The estimated Vickers hardness and refractive index given below for 14 crystals that contain aluminium were obtained from PBE calculations performed with Quantum ESPRESSO.

| crystal | estimated Vickers hardness (GPa) | long-wavelength refractive index |
|---|---|---|
| AlInP2 (P-4m2) | 6 | 3.084 |
| AlAs (zinc blende) | 6 | 3.097 |
| Al4As3P (P-43m) | 6 | 3.034 |
| AlGaInP3 (Cm) | 6 | 3.159 |
| Al2AsP (R3m) | 7 | 2.971 |
| Al2AsP (Pm) | 7 | 2.972 |
| Al2AsP (P-4m2) | 7 | 2.972 |
| AlP (wurtzite) | 7 | 2.866 |
| AlP (zinc blende) | 7 | 2.856 |
| Al2B3As5 (C2) | 11 | 3.333 |
| AlGaInN3 (P3m1) | 12 | 2.818 |
| Al5GaN6 (R3) | 18 | 2.180 |
| Al5GaN6 (P31m) | 18 | 2.174 |
| AlN (wurtzite) | 18 | 2.136 |

Across the table, the refractive index is highest for Al2B3As5 (3.333) and lowest for AlN (2.136). As a rule, though not in every case, the refractive index is lower for crystals whose estimated Vickers hardness is higher.

The trend does not hold for Al2B3As5 and Al4As3P. The estimated Vickers hardness is higher for Al2B3As5 (11 GPa) than for Al4As3P (6 GPa), but the refractive index of Al2B3As5, 3.333, is higher than the 3.034 of Al4As3P. The 4 crystals that contain nitrogen have a mean refractive index of 2.327, compared with 3.034 for the remainder.